### Table of Young's modulus, minimum optical phonon frequency and mean nearest-neighbour distance for crystals of four elements

The table below holds the Young's modulus, minimum optical phonon frequency and mean nearest-neighbour distance for 10 crystals of four elements. All values are computed with MACE-MPA-0 in MACE 0.3.16.

| crystal | Young's modulus (GPa) | min. optical phonon at Γ (cm⁻¹) | mean nearest-neighbour distance (Å) |
|---|---|---|---|
| Li4InAg2Bi (R3m) | 36.60 | 36.99 | 2.845 |
| RbLaMg4As4 (P2/m) | 72.76 | 60.16 | 2.778 |
| Ga2In2Sb3As (R3m) | 54.33 | 31.51 | 2.676 |
| ZnNi2PdSb4 (P2/m) | 96.23 | 56.45 | 2.640 |
| TaNb3AsP3 (Pmm2) | 273.69 | 79.15 | 2.531 |
| CoNiRh4S8 (F-43m) | 107.49 | 84.27 | 2.228 |
| Nb2VWC4 (Pmm2) | 314.68 | 80.80 | 2.193 |
| Li2GaInO4 (P2/m) | 149.18 | 28.87 | 2.110 |
| Y2ScTaO7 (Cmmm) | 198.38 | -217.53 | 2.105 |
| CaNbNO2 (P4mm) | 119.59 | 130.87 | 2.032 |

In this table CaNbNO2 reaches the highest minimum optical phonon frequency, 130.87 cm⁻¹, while Y2ScTaO7 has the lowest minimum optical phonon frequency, -217.53 cm⁻¹. The minimum optical phonon frequency and the Young's modulus appear unrelated in this set of crystals. The 3 crystals that contain niobium have a mean minimum optical phonon frequency of 96.94 cm⁻¹, the others one of 11.53 cm⁻¹.

I write imaginary frequencies with a minus sign. A structure with such a frequency is not stable in the form shown here.